### Crystals of space group Amm2 that contain germanium: calculated formation energy and mean nearest-neighbour distance

Calculations with CP2K at the PBE level supply the formation energy and mean nearest-neighbour distance of the 11 crystals of space group Amm2 that contain germanium assembled in the table. Unlike the other entries, the mean atomic mass is taken from the formula rather than from the calculations.

| crystal | formation energy (eV/atom) | mean nearest-neighbour distance (Å) | mean atomic mass (u) |
|---|---|---|---|
| ZrWSi3Ge | -0.23 | 2.725 | 72.0 |
| Ta2Si3Ge | -0.34 | 2.706 | 86.5 |
| NbWSi3Ge | -0.29 | 2.672 | 72.3 |
| TaWSi3Ge | -0.26 | 2.663 | 86.9 |
| Mo2Si3Ge | -0.40 | 2.620 | 58.1 |
| VWSi3Ge | -0.27 | 2.593 | 65.3 |
| Ti2TaNi2PdGe3 | -0.53 | 2.489 | 79.8 |
| Ti3Co2PtSi2Ge | -0.74 | 2.424 | 65.0 |
| Ge7C | 0.33 | 2.275 | 65.1 |
| Zr3GeO8 | -2.83 | 1.975 | 39.5 |
| LiGe2C4 | 0.58 | 1.722 | 28.6 |

LiGe2C4 has the smallest mean nearest-neighbour distance in the table, 1.722 Å, whereas that of ZrWSi3Ge, 2.725 Å, is the largest. Taken together, the entries show the mean nearest-neighbour distance growing with the mean atomic mass in most cases, so that a higher mean atomic mass mostly goes with a larger mean nearest-neighbour distance. One pair that goes against it is TaWSi3Ge and ZrWSi3Ge. Although TaWSi3Ge has the higher mean atomic mass, 86.9 u compared with 72.0 u, its mean nearest-neighbour distance of 2.663 Å is smaller than the 2.725 Å of ZrWSi3Ge. Replacing one element by the next heavier member of its group, as in VWSi3Ge 2.593 Å, NbWSi3Ge 2.672 Å, TaWSi3Ge 2.663 Å, does not shift the mean nearest-neighbour distance consistently in one direction.